### Results for crystals of space group Pmn2_1: longitudinal speed of sound and mean nearest-neighbour distance

The table lists the longitudinal speed of sound and mean nearest-neighbour distance of 10 crystals of space group Pmn2_1, calculated with PET-MAD-S 1.6+D3(BJ) in UPET.

| crystal | longitudinal speed of sound (km/s) | mean nearest-neighbour distance (Å) |
|---|---|---|
| NbVO5 | 6.464 | 1.76 |
| LiAgH2 | 3.630 | 1.85 |
| IrPS | 6.142 | 2.25 |
| RuAsP | 6.545 | 2.34 |
| NbIrS | 4.964 | 2.43 |
| Ga3In3Sb2As2P2 | 4.327 | 2.50 |
| ZrTiPt2Si2 | 5.319 | 2.51 |
| In2SeS | 3.299 | 2.56 |
| In2TeS | 3.099 | 2.67 |
| Cd2TeSe | 3.283 | 2.69 |

A higher longitudinal speed of sound mostly goes with a smaller mean nearest-neighbour distance. Compared with LiAgH2, ZrTiPt2Si2 has a higher longitudinal speed of sound, 5.319 km/s against 3.630 km/s, and nevertheless a larger mean nearest-neighbour distance, 2.51 Å against 1.85 Å. The longitudinal speed of sound of NbVO5, 6.464 km/s, is close to that of RuAsP, 6.545 km/s. Their mean nearest-neighbour distances, 1.76 Å and 2.34 Å, are not. At the extremes of mean nearest-neighbour distance lie Cd2TeSe, with 2.69 Å, and NbVO5, with 1.76 Å.